Effective hole mass, minimum direct gap and effective electron mass for a set of single layers

Each row is one of 11 single layers. The columns give the effective hole mass, minimum direct gap and effective electron mass. These were calculated in VASP with r2SCAN.

```json
[
  {"crystal": "SiPH6F", "hole mass (mₑ)": 3.331, "minimum direct gap (eV)": 5.7, "electron mass (mₑ)": 0.5},
  {"crystal": "MgI2", "hole mass (mₑ)": 0.641, "minimum direct gap (eV)": 4.7, "electron mass (mₑ)": 0.4},
  {"crystal": "PbCl2", "hole mass (mₑ)": 1.825, "minimum direct gap (eV)": 4.1, "electron mass (mₑ)": 0.4},
  {"crystal": "PbBr2", "hole mass (mₑ)": 2.196, "minimum direct gap (eV)": 3.6, "electron mass (mₑ)": 0.3},
  {"crystal": "Sn2AsPCl2", "hole mass (mₑ)": 0.229, "minimum direct gap (eV)": 1.9, "electron mass (mₑ)": 0.1},
  {"crystal": "HfSn3S8", "hole mass (mₑ)": 0.380, "minimum direct gap (eV)": 1.6, "electron mass (mₑ)": 0.3},
  {"crystal": "ScBiSb2Se6", "hole mass (mₑ)": 0.964, "minimum direct gap (eV)": 1.6, "electron mass (mₑ)": 0.2},
  {"crystal": "ZrSe2", "hole mass (mₑ)": 0.203, "minimum direct gap (eV)": 1.5, "electron mass (mₑ)": 0.4},
  {"crystal": "ZnSnTe2", "hole mass (mₑ)": 0.203, "minimum direct gap (eV)": 1.5, "electron mass (mₑ)": 0.3},
  {"crystal": "Hf2SeS3", "hole mass (mₑ)": 0.243, "minimum direct gap (eV)": 1.4, "electron mass (mₑ)": 0.4},
  {"crystal": "PtSnSe3S", "hole mass (mₑ)": 0.424, "minimum direct gap (eV)": 1.3, "electron mass (mₑ)": 0.5}
]
```

The minimum direct gap and the effective hole mass tend to rise together. A larger minimum direct gap mostly goes with a larger effective hole mass. Compare Sn2AsPCl2 and PtSnSe3S. Sn2AsPCl2 has a larger minimum direct gap, 1.9 eV against 1.3 eV. Yet its effective hole mass is smaller, 0.229 mₑ against 0.424 mₑ. The trend likewise fails for MgI2 and PbBr2. With 4.7 eV, MgI2 has a larger minimum direct gap than PbBr2 at 3.6 eV. But MgI2 has a smaller effective hole mass: 0.641 mₑ against 2.196 mₑ. Split the table into the 4 crystals that contain selenium and the rest. The mean minimum direct gap is 1.4 eV for the first group and 3.3 eV for the second. The minimum direct gap ranges from 1.3 eV for PtSnSe3S to 5.7 eV for SiPH6F.